Films that contain silicon: calculated ionisation energy, minimum direct gap and electron affinity

Here we look at 14 films that contain silicon. Their ionisation energy, minimum direct gap and electron affinity, given in the table, come from calculations with r2SCAN carried out in the unnamed plane-wave code.

\begin{tabular}{lrrrrr}
\hline
crystal & crystal structure & film & ionisation energy (eV) & minimum direct gap (eV) & electron affinity (eV) \\
\hline
Ti2Pt2SiGe(11-20) & R3m & 8.3 Å & 4.317 & 0.173 & 4.2 \\
Mg2Si(311) & antifluorite & 22.9 Å & 3.830 & 0.222 & 3.6 \\
Cu2SiTe3(100) & Imm2 & 4.2 Å & 4.746 & 0.880 & 3.9 \\
Cd2SiSnP4(100) & I-4 & 14.4 Å & 5.144 & 1.207 & 3.9 \\
Si3Sn(100) & C2/m & 9.9 Å, H-capped & 4.823 & 1.222 & 3.6 \\
Si2GeSn(11-20) & R3m & 10.3 Å, H-capped & 4.627 & 1.278 & 3.4 \\
Si2Ge3Sn(11-20) & P3m1 & 8.1 Å, H-capped & 4.667 & 1.412 & 3.3 \\
TiSiO4(100) & Cmmm & 12.6 Å & 7.898 & 1.626 & 6.3 \\
CdSiN2(010) & Pna2\_1 & 10.0 Å & 5.738 & 2.100 & 3.9 \\
KAgSiO3(001) & C2/c & 5.0 Å & 4.467 & 3.074 & 1.5 \\
MgSiO3(001) & C2/m & 11.1 Å & 6.323 & 3.397 & 2.9 \\
LiSiNO(100) & Pca2\_1 & 5.2 Å & 6.048 & 4.033 & 2.0 \\
Y2Si2O7(110) & C2/m & 5.4 Å & 6.323 & 4.314 & 2.0 \\
SiGeO4(110) & C222\_1 & 15.0 Å & 8.605 & 5.069 & 3.6 \\
\hline
\end{tabular}

As a rule, though not without exceptions, a higher ionisation energy goes together with a larger minimum direct gap in this table. Cd2SiSnP4(100) and KAgSiO3(001) go against this tendency. Cd2SiSnP4(100) has the higher ionisation energy (5.144 eV against 4.467 eV), yet its minimum direct gap is smaller: 1.207 eV against 3.074 eV.

The minimum direct gap ranges from 0.173 eV for Ti2Pt2SiGe(11-20) up to 5.069 eV for SiGeO4(110). The 6 crystals that contain oxygen have a mean minimum direct gap of 3.586 eV, while the others average 1.062 eV.